**Minimum optical phonon frequency, mean nearest-neighbour distance, elastic constant C12 and maximum zone-centre phonon frequency without LO shift, computed for crystals that contain gallium**

This table lists minimum optical phonon frequency, mean nearest-neighbour distance, elastic constant C12 and maximum zone-centre phonon frequency without LO shift for 14 crystals that contain gallium, all calculated with MACE-MPA-0+D3(BJ) in MACE.

\begin{tabular}{lrrrr}
\hline
crystal & min. optical phonon at Γ (cm⁻¹) & mean nearest-neighbour distance (Å) & C12 (GPa) & max. phonon at Γ, no LO shift (cm⁻¹) \\
\hline
Ga5BN6 (R3) & 143.72 & 1.785 & 132 & 737 \\
AlGa2N3 (P3m1) & 111.12 & 1.916 & 102 & 758 \\
ScGaO3 (P3m1) & 96.14 & 1.933 & 105 & 678 \\
AlGaIn2O6 (P-6m2) & 87.37 & 1.971 & 144 & 704 \\
MgScGaO4 (R3m) & 115.23 & 1.979 & 134 & 634 \\
LaSc2GaO6 (R3) & 119.32 & 2.053 & 139 & 657 \\
Ba2TaGaN4 (P4mm) & 70.69 & 2.153 & 133 & 729 \\
AlGaIn2S6 (P-6m2) & -76.69 & 2.426 & 91 & 433 \\
Ga4Se3S (P3m1) & 21.90 & 2.428 & 30 & 314 \\
GaIn3S4 (P3m1) & 25.82 & 2.492 & 28 & 311 \\
Ga2TeSe (P-3m1) & 22.77 & 2.500 & 21 & 272 \\
Al3GaSe6 (R3) & 71.56 & 2.500 & 62 & 313 \\
GaInSe2 (P-6m2) & 20.15 & 2.555 & 28 & 279 \\
AlGaIn2Se6 (P-6m2) & -75.61 & 2.564 & 79 & 336 \\
\hline
\end{tabular}

The range of elastic constant C12 runs from 21 GPa for Ga2TeSe up to 144 GPa for AlGaIn2O6. There's a general trend here: the higher the elastic constant C12, the higher the maximum zone-centre phonon frequency without LO shift, more or less. LaSc2GaO6 and AlGa2N3 don't follow the trend. The elastic constant C12 of LaSc2GaO6 is 139 GPa, that of AlGa2N3 102 GPa, yet LaSc2GaO6 has the lower maximum zone-centre phonon frequency without LO shift: 657 cm⁻¹ against 758 cm⁻¹. Of the crystals listed, 5 contain selenium. Their elastic constant C12 averages 44 GPa, against 112 GPa for the remaining ones. Keep in mind what a negative entry means here. It is an imaginary phonon frequency, and it signals that the crystal is not stable in the form we computed.